**The density of states near the Fermi level and mean nearest-neighbour distance of sheets that contain bromine**

The table lists the density of states near the Fermi level and mean nearest-neighbour distance of 6 sheets that contain bromine. All values were calculated with PBE+D3(BJ) in VASP 6.6.1.

```
crystal                        form  DOS within 0.2 eV of the Fermi level (states/eV per atom)  mean nearest-neighbour distance (Å)
TaPtAs2Br2             single layer                                                       0.49                                2.592
YCBr                       2 layers                                                       0.27                                2.175
VAsBr                      2 layers                                                       0.81                                2.514
NbBrN          parallel, Br over Nb                                                       1.30                                2.280
Ti2Br3Cl3                  2 layers                                                       0.73                                2.447
ZrTiBr2     turned 180°, Br over Ti                                                       0.60                                2.686
```

The mean nearest-neighbour distance ranges from 2.175 Å for YCBr to 2.686 Å for ZrTiBr2. The density of states near the Fermi level does not follow the mean nearest-neighbour distance in any clear way in this table.